The 9 films with (110) faces in this table are compared by minimum direct gap, electron affinity and ionisation energy. The calculations used HSEsol and were run in VASP. Before these calculations, the structures had been relaxed with a different method, PBEsol.

| crystal | crystal structure | film | minimum direct gap (eV) | electron affinity (eV) | ionisation energy (eV) |
|---|---|---|---|---|---|
| NaI(110) | rock salt | 6.8 Å | 3.9 | 2.21 | 6.1 |
| GaB2As3(110) | Cmc2_1 | 16.1 Å | 1.9 | 3.79 | 5.2 |
| MgSiAs2(110) | I-42d | 4.2 Å | 1.8 | 4.10 | 5.8 |
| AlSb(110) | zinc blende | 13.1 Å | 1.8 | 4.12 | 5.3 |
| SrTe(110) | rock salt | 7.0 Å | 1.7 | 2.61 | 4.3 |
| GaAs(110) | zinc blende | 16.1 Å | 1.6 | 3.87 | 5.4 |
| Hg2TeSe(110) | Pmc2_1 | 7.8 Å | 1.2 | 4.37 | 5.6 |
| TlCuSe2(110) | I-42d | 8.3 Å | 0.7 | 4.75 | 5.5 |
| GaN(110) | – | 8 Å, Ga at the surface | 0.4 | 4.91 | 5.1 |

The electron affinity ranges from 2.21 eV for NaI(110) to 4.91 eV for GaN(110). Crystals with a larger minimum direct gap tend to have a smaller electron affinity. AlSb(110) and GaAs(110) run against this tendency. Although the minimum direct gap of AlSb(110) is larger, 1.8 eV as against 1.6 eV, its electron affinity (4.12 eV) is larger than that of GaAs(110) (3.87 eV).